Crystals of space group Pc that contain nitrogen and their formation energy and band gap

The table holds calculated formation energy and band gap. It covers 8 crystals of space group Pc that contain nitrogen. The calculations used PBEsol in Quantum ESPRESSO. The mean atomic mass is taken directly from the formula.

```
crystal    mean atomic mass (u)  formation energy (eV/atom)  band gap (eV)
ScGaInN3                     45                      -0.736            1.2
ZrHf2BCN                     81                      -1.198            0.0
Mg2SiGeN4                    26                      -1.004            3.4
Mg2SiSnN4                    31                      -0.874            2.3
Zn2SiSnN4                    42                      -0.450            1.3
Nb4SbAsN2                    75                      -0.660            0.0
Zn2GeSnN4                    47                      -0.183            0.8
GaInAsN                      68                       0.011            0.0
```

The mean band gap is 2.3 eV for the 3 crystals that contain silicon, and 0.4 eV for the rest. In most cases a higher mean atomic mass goes with a smaller band gap. This is a tendency, not a law. These calculations do not show whether all of these crystals can be made. Some exist only on paper.